The table lists 7 sheets that contain selenium with their minimum direct gap, mean nearest-neighbour distance, layer spacing and effective electron mass. All values were calculated with LDA in CP2K.

| crystal | form | minimum direct gap (eV) | mean nearest-neighbour distance (Å) | layer spacing (Å) | electron mass (mₑ) |
|---|---|---|---|---|---|
| AlSe | 2 layers | 2.4 | 2.44 | 5.40 | 0.379 |
| SnSe2 | 5 layers | 0.8 | 2.70 | 5.89 | 0.307 |
| MoSe2 | 5 layers | 1.5 | 2.51 | 6.38 | 0.552 |
| Al2SeS | 3 layers | 2.3 | 2.36 | 7.95 | 0.475 |
| InSbSe3 | 2 layers | 0.7 | 2.74 | 9.12 | 0.162 |
| Bi2Se3 | 3 layers | 0.3 | 2.88 | 9.31 | 0.092 |
| BiSbTe2Se | 2 layers | 0.5 | 2.96 | 9.74 | 0.092 |

The minimum direct gap ranges from 0.3 eV for Bi2Se3 to 2.4 eV for AlSe. As a rule, a larger minimum direct gap comes with a smaller mean nearest-neighbour distance. The trend is clear but not strict. Against the trend, the mean nearest-neighbour distance of AlSe is larger than that of Al2SeS, at 2.44 Å against 2.36 Å. This holds although the minimum direct gap of AlSe is larger, at 2.4 eV against 2.3 eV.